Crystals that contain yttrium compared by density of states near the Fermi level, band gap, volume per atom and density

Using RPBE in SIESTA, we computed the density of states near the Fermi level, band gap, volume per atom and density of 7 crystals that contain yttrium. The table summarizes what came out.

```json
[
  {"crystal": "LiY6Ag", "structure": "P-6m2", "DOS within 0.2 eV of the Fermi level (states/eV per atom)": 1.619, "band gap (eV)": 0.000, "volume per atom (Å³)": 29.793, "density (g/cm³)": 4.5},
  {"crystal": "YTiSi", "structure": "P4/nmm", "DOS within 0.2 eV of the Fermi level (states/eV per atom)": 1.047, "band gap (eV)": 0.000, "volume per atom (Å³)": 21.070, "density (g/cm³)": 4.3},
  {"crystal": "YFeSi", "structure": "P4/nmm", "DOS within 0.2 eV of the Fermi level (states/eV per atom)": 0.968, "band gap (eV)": 0.000, "volume per atom (Å³)": 18.104, "density (g/cm³)": 5.3},
  {"crystal": "CaY6Ag", "structure": "P-6m2", "DOS within 0.2 eV of the Fermi level (states/eV per atom)": 1.993, "band gap (eV)": 0.000, "volume per atom (Å³)": 32.193, "density (g/cm³)": 4.4},
  {"crystal": "YMoSi", "structure": "P4/nmm", "DOS within 0.2 eV of the Fermi level (states/eV per atom)": 0.843, "band gap (eV)": 0.000, "volume per atom (Å³)": 19.840, "density (g/cm³)": 5.9},
  {"crystal": "Y6MgAg", "structure": "P-6m2", "DOS within 0.2 eV of the Fermi level (states/eV per atom)": 1.464, "band gap (eV)": 0.000, "volume per atom (Å³)": 29.973, "density (g/cm³)": 4.6},
  {"crystal": "Y6ZnAg", "structure": "P-6m2", "DOS within 0.2 eV of the Fermi level (states/eV per atom)": 1.228, "band gap (eV)": 0.000, "volume per atom (Å³)": 28.249, "density (g/cm³)": 5.2}
]
```

Of the crystals listed, CaY6Ag has the largest volume per atom (32.193 Å³) and YFeSi has the smallest volume per atom (18.104 Å³). The table shows a positive tendency between density of states near the Fermi level and volume per atom. A higher density of states near the Fermi level mostly comes with a larger volume per atom. When LiY6Ag and Y6MgAg are compared, the tendency is reversed: LiY6Ag has the higher density of states near the Fermi level, 1.619 states/eV per atom against 1.464 states/eV per atom, yet its volume per atom is smaller, 29.793 Å³ against 29.973 Å³. Averaged over the 3 crystals that contain silicon, the volume per atom is 19.671 Å³, compared with 30.052 Å³ for the remaining crystals. Expect band gaps from RPBE to be smaller than measured values in most cases. RPBE usually gives volumes slightly larger than measured, and so densities slightly too low.